The table lists the density and volume per atom of 8 crystals that contain platinum, calculated with PET-MAD-S 1.6 in UPET. Mean atomic masses are taken from the chemical formulas, not from the calculations.

<table>
<tr><th>crystal</th><th>mean atomic mass (u)</th><th>density (g/cm³)</th><th>volume per atom (Å³)</th></tr>
<tr><td>Pt2AsN3 (P2_1)</td><td>84.52</td><td>11.023</td><td>12.7</td></tr>
<tr><td>PtSb (rock salt)</td><td>158.42</td><td>12.492</td><td>21.1</td></tr>
<tr><td>Ga4Ni3Pt (R3)</td><td>81.26</td><td>10.342</td><td>13.0</td></tr>
<tr><td>PtGe (NiAs type)</td><td>133.86</td><td>12.934</td><td>17.2</td></tr>
<tr><td>PtRu3 (Imm2)</td><td>124.57</td><td>14.853</td><td>13.9</td></tr>
<tr><td>YZnPt (I4mm)</td><td>116.46</td><td>10.134</td><td>19.1</td></tr>
<tr><td>PtSn (P6/mmm)</td><td>156.90</td><td>12.370</td><td>21.1</td></tr>
<tr><td>PdPt7Si7Ge (P1)</td><td>108.83</td><td>11.846</td><td>15.3</td></tr>
</table>

The volume per atom mostly increases along with the mean atomic mass, with some exceptions. The tendency does not hold for Pt2AsN3 and Ga4Ni3Pt. Although Pt2AsN3 has a higher mean atomic mass (84.52 u against 81.26 u), its volume per atom is smaller (12.7 Å³ against 13.0 Å³).